# Results for films with (100) faces: surface energy, ionisation energy, electron affinity and band gap

Listed below are 8 films with (100) faces together with their surface energy, ionisation energy, electron affinity and band gap. Each value comes from a calculation with r2SCAN in GPAW 26.7.0.

| crystal | crystal structure | film | surface energy (J/m²) | ionisation energy (eV) | electron affinity (eV) | band gap (eV) |
|---|---|---|---|---|---|---|
| Al3Ga2Sb5(100) | Imm2 | 6.5 Å | 0.656 | 5.032 | 4.74 | 0.29 |
| AlIn2Sb3(100) | I-4m2 | 6.9 Å | 0.533 | 4.890 | 4.53 | 0.36 |
| Al2GaSb2As(100) | Imm2 | 8.6 Å | 0.631 | 5.206 | 4.02 | 1.19 |
| ZnCdHgTe3(100) | Imm2 | 9.0 Å | 0.234 | 5.319 | 3.85 | 1.47 |
| Pb2SeS(100) | Pmn2_1 | 4.3 Å | 0.209 | 4.985 | 3.12 | 1.87 |
| SiO2(100) | P4_12_12 | 5.0 Å | 0.775 | 8.912 | 2.19 | 6.72 |
| YClO(100) | P4/nmm | 7.7 Å | 0.813 | 7.034 | 1.82 | 5.21 |
| RbO(100) | Immm | 8.3 Å | 0.446 | 2.005 | 0.56 | 1.44 |

The electron affinity ranges from 0.56 eV for RbO(100) to 4.74 eV for Al3Ga2Sb5(100). The electron affinity and the band gap mostly move in opposite directions. A crystal with a larger electron affinity usually has a smaller band gap. One exception: Pb2SeS(100) has a larger electron affinity than RbO(100) (3.12 eV against 0.56 eV), while the band gap of Pb2SeS(100) is larger (1.87 eV against 1.44 eV). Splitting the table by whether the crystals contain oxygen gives 3 crystals with a mean electron affinity of 1.52 eV, and a mean of 4.05 eV for the rest.